Computed elastic constant C11 and static permittivity for crystals with the half-Heusler structure

Each row of the table belongs to one of 14 crystals with the half-Heusler structure and gives elastic constant C11 and static permittivity, calculated with PBEsol in VASP.

\begin{tabular}{lrr}
\hline
crystal & C11 (GPa) & static relative permittivity \\
\hline
CsKTe & 20.3 & 7 \\
CsKS & 30.1 & 7 \\
NaSrAs & 61.2 & 10 \\
NaSrP & 68.9 & 10 \\
LiMgP & 113.8 & 11 \\
ScNiAs & 222.0 & 21 \\
NbRuBi & 253.5 & 41 \\
ZrIrSb & 259.4 & 22 \\
ZrCoBi & 260.6 & 29 \\
HfCoBi & 265.5 & 28 \\
NbRuAs & 279.6 & 36 \\
TaIrGe & 296.6 & 26 \\
NbFeBi & 300.7 & 46 \\
TaIrSi & 317.9 & 25 \\
\hline
\end{tabular}

TaIrGe and NbFeBi have nearly the same elastic constant C11, 296.6 GPa and 300.7 GPa, yet clearly different values of static permittivity: 26 and 46. On the whole, the crystals with a higher elastic constant C11 are also those with a higher static permittivity, with some exceptions. Compare TaIrSi with NbRuBi: TaIrSi has the higher elastic constant C11, 317.9 GPa against 253.5 GPa, and still its static permittivity (25) is lower than that of NbRuBi (41).